For 9 crystals of two elements, minimum direct gap and effective electron mass as calculated with HLE17 using VASP 6.6.1. Prior structure relaxation: HSE06+D3.

```
crystal	minimum direct gap (eV)	electron mass (mₑ)
HgCl (I4/mmm)	3.279	0.8
Bi2Te3 (R-3m)	0.788	0.1
GaSe (R3m)	1.502	0.2
Bi2Te3 (R3m)	0.712	0.1
HfSe2 (CdI2 type)	1.605	0.6
CO2 (Pa-3)	8.456	0.8
HgI (I4/mmm)	2.138	0.3
HgF (I4/mmm)	2.772	0.4
HgBr (I4/mmm)	2.854	0.5
```

CO2 tops the table in minimum direct gap with 8.456 eV, and Bi2Te3 (R3m) comes last with 0.712 eV. Crystals with a larger effective electron mass mostly have a larger minimum direct gap. HfSe2 and HgF go against this. HfSe2 has the larger effective electron mass (0.6 mₑ against 0.4 mₑ) but a smaller minimum direct gap (1.605 eV against 2.772 eV). Going down the group in HgF 2.772 eV, HgCl 3.279 eV, HgBr 2.854 eV, HgI 2.138 eV, minimum direct gap changes without a steady direction.